A table of change in volume per atom, distance to the site's neighbours and maximum gap near the Fermi level for point defects in crystals that contain arsenic

What this table holds is the change in volume per atom, distance to the site's neighbours and maximum gap near the Fermi level of 13 point defects in crystals that contain arsenic. None of it is measured: every value comes from PBEsol calculations run in VASP.

<table>
<tr><th>crystal</th><th>crystal structure</th><th>defect</th><th>change in volume (%)</th><th>mean distance to neighbours (Å)</th><th>max. gap near the Fermi level (eV)</th></tr>
<tr><td>Rb2Ca2SbAs</td><td>P4mm</td><td>25% Ba, +1.5% biaxial strain in the (001) plane</td><td>-0.38</td><td>4.0194</td><td>1.296</td></tr>
<tr><td>Al3Ga3As4P2</td><td>P3m1</td><td>Pb-doped, cell of 36 atoms</td><td>2.39</td><td>2.7117</td><td>0.343</td></tr>
<tr><td>Al3SbAs2</td><td>P3m1</td><td>Te-doped, cell of 24 atoms</td><td>0.27</td><td>2.7071</td><td>0.854</td></tr>
<tr><td>Al3Ga2InAs6</td><td>Cm</td><td>Cd-doped, cell of 24 atoms</td><td>1.37</td><td>2.5971</td><td>0.566</td></tr>
<tr><td>Al2InSb2As</td><td>P3m1</td><td>S-doped, cell of 24 atoms</td><td>-2.06</td><td>2.5018</td><td>0.236</td></tr>
<tr><td>Al2AsP</td><td>R3m</td><td>S-doped, +1.5% biaxial strain in the (0001) plane, cell of 28 atoms</td><td>-0.98</td><td>2.4472</td><td>1.292</td></tr>
<tr><td>AlAs</td><td>wurtzite</td><td>Zn-doped, cell of 36 atoms</td><td>-0.21</td><td>2.4389</td><td>1.605</td></tr>
<tr><td>AlGaAsP</td><td>P3m1</td><td>S-doped, cell of 36 atoms</td><td>-0.45</td><td>2.4389</td><td>1.160</td></tr>
<tr><td>ZnSiAs2</td><td>I-42d</td><td>12.5% Ga</td><td>0.47</td><td>2.4327</td><td>1.057</td></tr>
<tr><td>Al2Ga2As3P</td><td>Pm</td><td>8.33% Si</td><td>-0.12</td><td>2.3998</td><td>0.673</td></tr>
<tr><td>Ga4InAs5</td><td>I-4</td><td>8.33% Be</td><td>-2.01</td><td>2.2681</td><td>0.447</td></tr>
<tr><td>In6AsN5</td><td>R3</td><td>16.7% Ti</td><td>-2.59</td><td>1.9590</td><td>0.449</td></tr>
<tr><td>PbAs2O6</td><td>P-31m</td><td>Ti-doped, cell of 27 atoms</td><td>-1.68</td><td>1.9585</td><td>1.827</td></tr>
</table>

If you run down the column, Ti-doped PbAs2O6 has the largest maximum gap near the Fermi level at 1.827 eV, and S-doped Al2InSb2As has the smallest at 0.236 eV. Sorting by maximum gap near the Fermi level leaves the distances to the site's neighbours scattered, so for this set there is no clear link between them.